For 10 crystals that contain lead, the Young's modulus, Debye temperature and mean nearest-neighbour distance below were calculated with SevenNet-0 in SevenNet 0.13.0.

| crystal | Young's modulus (GPa) | elastic Debye temperature (K) | mean nearest-neighbour distance (Å) |
|---|---|---|---|
| La4SnPb3O4 (I4mm) | 41.03 | 161.9 | 2.6478 |
| Lu3PbS4 (Pm-3m) | 44.41 | 167.7 | 2.7818 |
| SnPb2Se3 (P-3m1) | 48.22 | 171.8 | 3.0750 |
| Pb2SeS (P-3m1) | 54.06 | 179.5 | 3.0496 |
| CdPb3S4 (Pmmm) | 60.99 | 205.9 | 2.8794 |
| Ti2Pb2SO5 (Amm2) | 76.08 | 280.9 | 2.0510 |
| PbSb2O6 (P-31m) | 104.92 | 331.4 | 2.0876 |
| SiSnPb2O6 (R-3) | 155.13 | 367.3 | 2.0293 |
| TiSnPb2O6 (Fm-3m) | 174.12 | 392.6 | 2.1632 |
| CaHf2PbO6 (P4/mmm) | 212.38 | 434.3 | 2.2223 |

Sorted by Young's modulus, the crystals stand in exactly the same order as sorted by Debye temperature. Of these, CaHf2PbO6 has the highest Young's modulus (212.38 GPa) and La4SnPb3O4 the lowest Young's modulus (41.03 GPa). The 6 crystals that contain oxygen have a mean Young's modulus of 127.28 GPa, the others one of 51.92 GPa.